Here we collect 14 films with (001) faces and list their band gap, ionisation energy and electron affinity. All values were calculated with r2SCAN, using VASP 6.6.1. Before these calculations, the structures had been relaxed with LDA, which is not the method used for the values here.

| crystal | crystal structure | film | band gap (eV) | ionisation energy (eV) | electron affinity (eV) |
|---|---|---|---|---|---|
| MgSiO3(001) | Pnma | 9.5 Å | 4.3 | 7.0 | 2.7 |
| RbAgF2(001) | – | 11 Å, Ag at the surface | 2.3 | 6.6 | 4.3 |
| TiO2(001) | P4_2/mnm | 8.8 Å | 2.9 | 6.6 | 3.7 |
| RbKF2(001) | – | 11 Å, K at the surface | 6.1 | 6.5 | 0.4 |
| LaTaO4(001) | P2_1/c | 7.6 Å | 4.5 | 5.9 | 1.3 |
| SrCa2S3(001) | – | 9 Å, Ca at the surface | 2.9 | 5.3 | 2.3 |
| FeS2(001) | – | 8 Å, S at the surface | 0.9 | 5.1 | 4.2 |
| HfO2(001) | rutile | 4.8 Å | 3.1 | 4.9 | 1.8 |
| SrS(001) | – | 9 Å, Sr at the surface | 2.9 | 4.7 | 1.8 |
| Fe3Te2S4(001) | – | 8 Å, Te at the surface | 0.4 | 4.6 | 4.2 |
| Sn2Pb3S5(001) | – | 15 Å, Sn at the surface | 0.7 | 4.6 | 3.9 |
| SrPb2S3(001) | – | 9 Å, Pb at the surface | 1.4 | 4.6 | 3.2 |
| PbS(001) | rock salt | 14.6 Å | 0.9 | 4.2 | 3.3 |
| Ba2SrS3(001) | – | 9 Å, Ba at the surface | 2.3 | 3.7 | 1.4 |

The electron affinity runs from 0.4 eV for RbKF2(001) up to 4.3 eV for RbAgF2(001). Here band gap and electron affinity tend to go in opposite directions: where the band gap is larger, the electron affinity is mostly smaller. A counterexample is MgSiO3(001), which has a larger band gap than Ba2SrS3(001) (4.3 eV against 2.3 eV) and still an electron affinity that is larger (2.7 eV against 1.4 eV).